This table holds the volume per atom, effective electron mass and density for 12 crystals of four elements. None of it is measured: the numbers were computed with r2SCAN+D3(BJ), using GPAW.

```
crystal       structure  volume per atom (Å³)  electron mass (mₑ)  density (g/cm³)
W4TeSe3S4            Pm                 19.76               0.440              8.6
W3MoTe4S4            Pm                 22.15               0.548              8.0
GaIn3Te2Se2        P3m1                 31.17               0.109              5.5
GaInTeSe            R3m                 29.83               0.119              5.4
Sn4TeSe4S3         P3m1                 25.93               0.387              5.4
Ga6In2Te3Se5       P3m1                 27.91               0.134              5.3
Ga2In2Se3S           Cm                 26.07               0.141              5.1
Ga3InSe3S          P3m1                 24.90               0.181              4.9
GaInSeS          P6_3mc                 25.39               0.157              4.8
AlGaSbP            Pmm2                 24.19               0.166              4.3
As4TeSeS4          Imm2                 28.12               0.731              3.7
Na3BSe2S             Cc                 21.70               1.451              2.9
```

Of all the entries, Na3BSe2S has the largest effective electron mass, at 1.451 mₑ, and GaIn3Te2Se2 has the smallest, at 0.109 mₑ. On the whole, the effective electron mass goes down as the volume per atom goes up. Expect some exceptions. An exception to watch for is As4TeSeS4. Its volume per atom of 28.12 Å³ is above the 24.19 Å³ of AlGaSbP, and still its effective electron mass (0.731 mₑ) is larger than that of AlGaSbP (0.166 mₑ). The volume per atom barely differs between Ga6In2Te3Se5 (27.91 Å³) and As4TeSeS4 (28.12 Å³). The effective electron mass does: 0.134 mₑ against 0.731 mₑ.